Below are net spin moments per atom of 8 crystals of space group P4/mmm that contain oxygen, calculated with HSE06 using VASP 6.6.1. The crystal structures were relaxed beforehand with r2SCAN. The mean atomic mass is not a calculated result. It follows from the formula.

```
crystal     mean atomic mass (u)  net moment per atom (μB)
CdCoO2                      50.8                     0.750
Sr2TaFeO6                   50.8                     0.500
Sr2ZrRuO6                   46.4                     0.208
Sr3Zr2RuO9                  46.0                     0.142
Sr2NbFeO6                   42.0                     0.500
Ca2TaFeO6                   41.3                     0.500
SrNi3O4                     41.0                     0.000
CaNiO2                      32.7                     0.000
```

As a rule, the entries with a larger net spin moment per atom are also those with a higher mean atomic mass. Sr2NbFeO6 and Sr2ZrRuO6 go against this: Sr2NbFeO6 has the larger net spin moment per atom of the two (0.500 μB against 0.208 μB), yet its mean atomic mass is lower, 42.0 u against 46.4 u. The tendency also fails for Ca2TaFeO6 and Sr3Zr2RuO9. Although Ca2TaFeO6 has the larger net spin moment per atom of the two (0.500 μB versus 0.142 μB), its mean atomic mass is lower: 41.3 u against 46.0 u. A mean net spin moment per atom of 0.500 μB holds for the 3 crystals that contain iron, against 0.220 μB for the rest.